## Crystals that contain tantalum: mean nearest-neighbour distance, formation energy and density

Calculations with PBE+D3(BJ) in VASP 6.6.1 give the mean nearest-neighbour distance, formation energy and density of 15 crystals that contain tantalum, collected in the table below.

```
crystal              mean nearest-neighbour distance (Å)  formation energy (eV/atom)  density (g/cm³)
Ca3TaAsO7 (I4mm)                                   2.047                     -2.5675            4.941
TaReMo2S8 (Pmm2)                                   2.400                     -1.0067            6.454
Ta2NbReS8 (P3m1)                                   2.444                     -0.9794            6.755
YTaBr4Cl4 (P2)                                     2.469                     -1.6266            3.973
TaMo3Se4S4 (P3m1)                                  2.470                     -0.8582            6.697
YTaBr5Cl3 (P1)                                     2.485                     -1.5896            4.129
TaWTe2S2 (Pm)                                      2.544                     -0.5592            8.516
TaMoTe2S2 (P3m1)                                   2.546                     -0.6437            7.782
TaPBr (P-3m1)                                      2.570                     -0.5319            8.520
TaSe2 (R-3m)                                       2.596                     -0.7794            8.735
TaSnSe4 (P2/m)                                     2.620                     -0.5390            7.037
Ta2Nb2Te3Se5 (P3m1)                                2.661                     -0.6352            8.036
TaSbAs2Cl2 (P-6m2)                                 2.758                     -0.2051            6.951
TaTe2 (Pa-3)                                       2.792                      0.0737            9.235
ZrHfTa2Te8 (P2/m)                                  2.829                     -0.5643            8.558
```

By and large, the higher the formation energy, the larger the mean nearest-neighbour distance. Not every pair fits. With a formation energy of -0.5592 eV/atom, TaWTe2S2 is ahead of TaSe2 at -0.7794 eV/atom, but its mean nearest-neighbour distance of 2.544 Å is smaller than the 2.596 Å of TaSe2. ZrHfTa2Te8 tops the list for mean nearest-neighbour distance with 2.829 Å, while Ca3TaAsO7 comes last with 2.047 Å.